**Computed Young's modulus, elastic constant C12, lattice parameter a and elastic constant C44 for crystals of space group F-43m**

Below, 6 crystals of space group F-43m are listed together with their Young's modulus, elastic constant C12, lattice parameter a and elastic constant C44. All values were computed in CP2K 2026.2 with rev-vdW-DF2.

| crystal | Young's modulus (GPa) | C12 (GPa) | a (Å) | C44 (GPa) |
|---|---|---|---|---|
| TaW2Mo | 323.50 | 175 | 6.3789 | 110 |
| TaNbW2 | 212.89 | 180 | 6.4436 | 66 |
| Li2AlAg | 70.09 | 42 | 6.3001 | 48 |
| Li2InAg | 49.03 | 41 | 6.5856 | 37 |
| HfSiO4 | 59.22 | 99 | 8.2069 | 28 |
| SnSiO4 | 31.75 | 96 | 8.1664 | 24 |

With 323.50 GPa, TaW2Mo has the highest Young's modulus of all entries, whereas the Young's modulus of SnSiO4, 31.75 GPa, is the lowest. Elastic constant C44 and Young's modulus are positively correlated in this set: crystals whose elastic constant C44 is higher mostly have a higher Young's modulus. The trend does not hold for Li2InAg and HfSiO4. Although the elastic constant C44 of Li2InAg, 37 GPa, is higher than that of HfSiO4, 28 GPa, the Young's modulus of Li2InAg (49.03 GPa) is lower than that of HfSiO4 (59.22 GPa).